# Ionisation energy, band gap and electron affinity of sheets that contain iodine

For 6 sheets that contain iodine the table gives ionisation energy, band gap and electron affinity, each value calculated at the LDA level with CP2K 2026.2. The starting point is a set of structures relaxed with PBE+D3(BJ), a different method from the one behind these results.

```
crystal          form  ionisation energy (eV)  band gap (eV)  electron affinity (eV)
CaMg2I6  single layer                    6.82            3.5                   3.294
MgCdI4       2 layers                    6.55            2.2                   4.326
PbI2         3 layers                    6.42            2.2                   4.260
NaGeI3   single layer                    6.24            2.8                   3.475
CrI3         2 layers                    5.82            1.0                   4.858
NiI2     single layer                    5.25            0.1                   5.102
```

If you run down the column, CaMg2I6 has the highest ionisation energy at 6.82 eV, and NiI2 has the lowest at 5.25 eV. The band gap and the ionisation energy go the same way on the whole, in that the larger the one, the higher the other, as a rule rather than without fail. The tendency does not hold for every pair. NaGeI3 has the larger band gap (2.8 eV against 2.2 eV for MgCdI4), yet its ionisation energy of 6.24 eV is lower than that of MgCdI4, at 6.55 eV.